The table below gives the defect formation energy and density of states near the Fermi level of 10 point defects in crystals that contain carbon, all calculated with PBE in VASP.

```
crystal   crystal structure                                               defect  defect formation energy (eV)  DOS within 0.4 eV of the Fermi level (states/eV per atom)
Si3Ge5C4                 Pm            C vacancy (site 4 of 4), cell of 23 atoms                         -0.84                                                      0.130
ZrHfCN                  R3m                  Hf-on-Zr antisite, cell of 28 atoms                         -0.11                                                      0.238
MoC                 WC type                     B interstitial, cell of 37 atoms                          0.48                                                      0.191
LaB2C2               P4/mbm                    B-on-C antisite, cell of 30 atoms                          0.86                                                      0.174
TaNbC2                P-6m2           C vacancy (next to 6 Nb), cell of 31 atoms                          1.04                                                      0.269
Hf4CN3                 Cmmm      C-on-N antisite (site 2 of 2), cell of 32 atoms                          1.22                                                      0.256
ZrHfC2               P4/mmm  C vacancy (next to 4 Hf and 2 Zr), cell of 31 atoms                          1.28                                                      0.206
TaC                  P6_3mc            C vacancy (site 3 of 3), cell of 35 atoms                          1.30                                                      0.429
Ba3C               P6_3/mcm                         Ba vacancy, cell of 23 atoms                          1.33                                                      0.898
Mo3PC2                  R32                          C vacancy, cell of 23 atoms                          1.71                                                      0.465
```

A higher density of states near the Fermi level generally goes with a higher defect formation energy in this table, with some exceptions. The tendency does not hold for the Hf-on-Zr antisite in ZrHfCN and the B-on-C antisite in LaB2C2. With a density of states near the Fermi level of 0.238 states/eV per atom, the Hf-on-Zr antisite in ZrHfCN exceeds the B-on-C antisite in LaB2C2 (0.174 states/eV per atom), while its defect formation energy of -0.11 eV is lower than the 0.86 eV of the B-on-C antisite in LaB2C2. The energies given are for neutral defects, with atoms added or removed by exchange with the pure elements.